### Computed density and mean nearest-neighbour distance for a set of crystals of space group C2/m that contain carbon

This table gives calculated density and mean nearest-neighbour distance for 9 crystals of space group C2/m that contain carbon. The method is MACE-MPA-0, and the program is MACE. The mean atomic mass in the table follows from the formula alone and needs no calculation.

| crystal | density (g/cm³) | mean atomic mass (u) | mean nearest-neighbour distance (Å) |
|---|---|---|---|
| NaLiCO3 | 2.14 | 15.0 | 1.600 |
| Mg2ZnC3N6 | 2.84 | 19.5 | 1.485 |
| Ta2Nb2Mo2C3 | 10.65 | 86.2 | 2.150 |
| ZrTa5C6 | 12.93 | 89.0 | 2.231 |
| ScCN | 3.50 | 23.7 | 1.627 |
| HfTaNb2C4 | 10.61 | 74.2 | 2.250 |
| YCN | 4.38 | 38.3 | 1.709 |
| Sn6C5 | 7.65 | 70.2 | 2.328 |
| Si2C | 2.82 | 22.7 | 1.819 |

- Sn6C5 has the largest mean nearest-neighbour distance in the table, 2.328 Å, and Mg2ZnC3N6 has the smallest, at 1.485 Å.
- As a rule, though not without exceptions, a larger mean nearest-neighbour distance goes with a higher mean atomic mass in this table.
- The tendency does not hold for Sn6C5 and Ta2Nb2Mo2C3. The mean nearest-neighbour distance of Sn6C5 is larger (2.328 Å against 2.150 Å), but its mean atomic mass is lower (70.2 u against 86.2 u).